For 15 films that contain tungsten, the mean nearest-neighbour distance and density of states near the Fermi level were calculated with PBE using CP2K 2026.2, and the results are given below.

```
crystal            crystal structure                     film  mean nearest-neighbour distance (Å)  DOS within 0.2 eV of the Fermi level (states/eV per atom)
WO2(110)                    P4_2/mnm                   14.0 Å                               1.9613                                                       0.34
NbWO4(010)                         –   11 Å, O at the surface                               1.9664                                                       0.48
HfWO4(010)                      Cmmm                   10.5 Å                               1.9861                                                       0.68
HfWC(11-20)                        –   8 Å, Hf at the surface                               2.1106                                                       0.69
Zr2Hf3W5C5(11-20)                  –   8 Å, Zr at the surface                               2.1120                                                       0.70
Ta2WPN2(10-10)                     –    9 Å, P at the surface                               2.1353                                                       0.55
CoWP(010)                       Pnma                    5.6 Å                               2.2797                                                       0.93
WSiGe(100)                      I4mm                    4.9 Å                               2.5266                                                       0.49
W2Si3Ge(010)                    Amm2                    4.6 Å                               2.5758                                                       0.77
WMo(001)                        Imma                    4.4 Å                               2.5838                                                       0.83
TiW2Si2Ge(001)                     –  12 Å, Ti at the surface                               2.6238                                                       0.71
TiRu2W(110)                   P4/mmm                    6.3 Å                               2.6276                                                       0.76
WSiAs(001)                         –   8 Å, As at the surface                               2.6423                                                       0.72
WMo2(010)                       Fmmm                    6.7 Å                               2.6829                                                       0.94
TaW(100)                        Cmmm                   12.8 Å                               2.7237                                                       1.00
```

The highest density of states near the Fermi level was found for TaW(100), at 1.00 states/eV per atom. The lowest density of states near the Fermi level belonged to WO2(110), at 0.34 states/eV per atom. As a tendency, the mean nearest-neighbour distance was larger for crystals with a higher density of states near the Fermi level. Against this tendency, the mean nearest-neighbour distance of CoWP(010) (2.2797 Å) was smaller than that of TiW2Si2Ge(001) (2.6238 Å), even though its density of states near the Fermi level was higher (0.93 states/eV per atom against 0.71 states/eV per atom). Although Zr2Hf3W5C5(11-20) and TiW2Si2Ge(001) were nearly matched in density of states near the Fermi level (0.70 states/eV per atom against 0.71 states/eV per atom), the mean nearest-neighbour distance came out at 2.1120 Å for Zr2Hf3W5C5(11-20) and 2.6238 Å for TiW2Si2Ge(001).